Density of states near the Fermi level, volume per atom and density in a set of crystals that contain copper

We calculated the density of states near the Fermi level, volume per atom and density of 12 crystals that contain copper with PBE, using VASP 6.6.1, and the results are collected in the table. The mean atomic mass in the table is taken from the formula rather than from the calculations.

```
crystal     structure  DOS within 0.2 eV of the Fermi level (states/eV per atom)  volume per atom (Å³)  density (g/cm³)  mean atomic mass (u)
NiCuPt           P3m1                                                      1.215                  13.1           13.385                   106
CuPt2          I4/mmm                                                      1.201                  14.4           17.386                   151
Ti2NiCu3W2       I4mm                                                      1.050                  14.0           10.540                    89
Ni5CuSb2         Amm2                                                      0.810                  13.3            9.376                    75
CuPbTe2        P4/mmm                                                      0.685                  28.7            7.611                   131
CuSnO2           I4mm                                                      0.579                  16.2            5.502                    54
TiCuAs       P6_3/mmc                                                      0.482                  15.2            6.782                    62
InCuPd           P3m1                                                      0.376                  16.3            9.653                    95
NiCuAg4Sb2       Pmm2                                                      0.360                  17.9            9.237                   100
Cu2AgAuSn2       I4mm                                                      0.338                  18.9            9.805                   112
Al4NiCu2Pt       Pmm2                                                      0.246                  13.4            7.547                    61
Cs2AlCuCl6     P4/mmm                                                      0.106                  27.7            3.409                    57
```

Of all the crystals listed, CuPt2 has the highest density (17.386 g/cm³) and Cs2AlCuCl6 the lowest (3.409 g/cm³). On the whole, crystals with a higher density also have a higher mean atomic mass, though the pattern is not without exceptions.

Ti2NiCu3W2 does not fit this tendency: its density is higher than that of CuPbTe2 (10.540 g/cm³ against 7.611 g/cm³), yet its mean atomic mass is lower (89 u against 131 u). That CuPbTe2 is less dense than Ti2NiCu3W2 despite its heavier atoms follows from the room they take up. The volume per atom is 28.7 Å³ for CuPbTe2 and 14.0 Å³ for Ti2NiCu3W2, and since density is mean atomic mass divided by volume per atom, this accounts for the difference. CuPbTe2 and Al4NiCu2Pt have nearly the same density, 7.611 g/cm³ and 7.547 g/cm³, yet their mean atomic masses differ clearly: 131 u against 61 u.